The formation energies of the 11 crystals of space group Pm in the following table are calculated values, obtained with PBE+D3(BJ) as implemented in GPAW. The mean atomic mass needs no calculation of the crystal and is obtained from the formula alone.

| crystal | mean atomic mass (u) | formation energy (eV/atom) |
|---|---|---|
| Bi3SbTe4Se2 | 142 | -0.246 |
| W3MoTe7S | 131 | -0.180 |
| Bi4Sb4Te6Se3S3 | 121 | -0.286 |
| Ta3ReTe4S4 | 114 | -0.701 |
| In4TeSe2S | 97 | -0.451 |
| Sb4TeSe3S2 | 92 | -0.274 |
| Mo2Sn2Se7S | 85 | -0.364 |
| ZrTaTeS3 | 83 | -1.198 |
| Mo2TeSeS2 | 77 | -0.728 |
| Sb8SeS11 | 70 | -0.386 |
| Ti4SeS7 | 41 | -1.381 |

There is a general tendency for the formation energy to be higher in crystals whose mean atomic mass is higher. The tendency does not hold for every pair. Ta3ReTe4S4 has the higher mean atomic mass (114 u against 85 u for Mo2Sn2Se7S), yet its formation energy of -0.701 eV/atom is lower than that of Mo2Sn2Se7S, at -0.364 eV/atom.